## A table of maximum atomic spin moments for crystals that contain chromium

Here we have calculated the maximum atomic spin moments for 12 crystals that contain chromium, using HSE06 as the method and the unnamed code as the program, and collected the results in a table. We should keep in mind that the mean atomic mass is fixed by the formula and is therefore not a calculated result.

| crystal | mean atomic mass (u) | max. spin moment of an atom (μB) |
|---|---|---|
| TiCrSiC3 (P3m1) | 27.33 | 2.1 |
| CrCo2Ge (Heusler) | 60.62 | 2.4 |
| Ca2Cr2O5 (P4/mmm) | 29.35 | 2.5 |
| ScCrO3 (R3c) | 28.99 | 2.6 |
| CrBiO3 (R3c) | 61.79 | 2.6 |
| Cr2AlN (P6_3/mmc) | 36.25 | 2.7 |
| CrWPO (P4/nmm) | 70.70 | 2.9 |
| CrWAsO (P4/nmm) | 81.69 | 2.9 |
| CrWSbO (P4/nmm) | 93.40 | 3.0 |
| CrPt4 (I4/m) | 166.46 | 3.6 |
| CrPd4 (I4/m) | 95.54 | 3.7 |
| CrS (NiAs type) | 42.03 | 3.8 |

- As a rule of thumb for this table, a larger maximum atomic spin moment mostly comes with a higher mean atomic mass, even if not every pair of crystals follows it.
- Not every pair follows the trend, however. CrS has a larger maximum atomic spin moment than CrWAsO, with 3.8 μB compared with 2.9 μB, but its mean atomic mass of 42.03 u is lower than the 81.69 u of CrWAsO.
- Another case worth looking at is ScCrO3, whose maximum atomic spin moment of 2.6 μB is larger than the 2.4 μB of CrCo2Ge, while its mean atomic mass of 28.99 u is nevertheless lower than the 60.62 u we find for CrCo2Ge.
- Reading down the column, we find that the maximum atomic spin moment is largest for CrS, at 3.8 μB, and smallest for TiCrSiC3, at 2.1 μB.